Below are calculated volume per atom and longitudinal speed of sound for 16 crystals of space group I-4 that contain oxygen. Method: SevenNet-l3i5, program: SevenNet.

\begin{tabular}{lrr}
\hline
crystal & volume per atom (Å³) & longitudinal speed of sound (km/s) \\
\hline
ScSbO4 & 27.2 & 3.725 \\
SrCaW2O8 & 14.5 & 4.096 \\
SrCaWMoO8 & 14.5 & 4.466 \\
Mg4NbInO8 & 14.2 & 5.736 \\
BaSrTiSnO6 & 13.5 & 6.557 \\
Zn4SiGeO8 & 12.2 & 6.163 \\
LuYV2O8 & 11.9 & 6.245 \\
SiGePb2O8 & 11.6 & 4.304 \\
GeCO4 & 11.4 & 5.398 \\
YNbGe2O8 & 11.0 & 6.912 \\
ZrHfTiGeO8 & 10.8 & 6.256 \\
ZrHfGe2O8 & 10.7 & 6.792 \\
HfGe2SnO8 & 10.7 & 6.151 \\
Zr2SiGeO8 & 10.5 & 7.730 \\
ZrHfSiGeO8 & 10.4 & 7.096 \\
Hf2SiGeO8 & 10.2 & 6.601 \\
\hline
\end{tabular}

There is a rough inverse trend. A higher longitudinal speed of sound usually comes with a smaller volume per atom. BaSrTiSnO6 and GeCO4 go against this. BaSrTiSnO6 has the higher longitudinal speed of sound of the two (6.557 km/s against 5.398 km/s), yet its volume per atom is larger: 13.5 Å³ against 11.4 Å³. The highest longitudinal speed of sound belongs to Zr2SiGeO8 (7.730 km/s), the lowest to ScSbO4 (3.725 km/s).